### Computed band gap and electron affinity for films with (010) faces

For this numerical experiment the band gap and electron affinity of 12 films with (010) faces were calculated with SCAN, using VASP 6.6.1, and the results are collected in the following table. All calculations start from crystal structures that had been relaxed beforehand with r2SCAN.

| crystal | crystal structure | film | band gap (eV) | electron affinity (eV) |
|---|---|---|---|---|
| CaH2(010) | Pnma | 8.8 Å | 3.7 | 0.95 |
| NaHO(010) | P2_1/m | 6.8 Å | 3.2 | 1.17 |
| TiSiO4(010) | Pmc2_1 | 15.3 Å | 3.5 | 3.34 |
| AlIn2AsP2(010) | Cm | 4.1 Å | 2.1 | 3.57 |
| AlGa2As2P(010) | Cm | 4.0 Å | 2.1 | 3.65 |
| Si3Ge(010) | Pmc2_1 | 20.1 Å, H-capped | 0.8 | 3.72 |
| SiSn(010) | Imm2 | 11.1 Å, H-capped | 0.9 | 3.82 |
| Al2Se3(010) | Cc | 10.0 Å | 2.3 | 3.95 |
| Cd2HgTe2S(010) | Imm2 | 8.9 Å | 1.1 | 4.26 |
| Ta2O5(010) | Cmmm | 13.1 Å | 1.3 | 4.59 |
| RbAuI3(010) | C2/m | 11.8 Å | 1.1 | 5.04 |
| Ge2SnN4(010) | P2_1/m | 4.8 Å | 0.3 | 5.87 |

At the upper end of the band gap values stands CaH2(010) with 3.7 eV, and at the lower end stands Ge2SnN4(010) with 0.3 eV. As a rule, though not without exceptions, the crystals with a larger electron affinity are those with a smaller band gap. An exception to the trend appears when Ta2O5(010) is compared with Si3Ge(010). The electron affinity of Ta2O5(010), 4.59 eV, is larger than that of Si3Ge(010), 3.72 eV, and still its band gap is larger, 1.3 eV against 0.8 eV.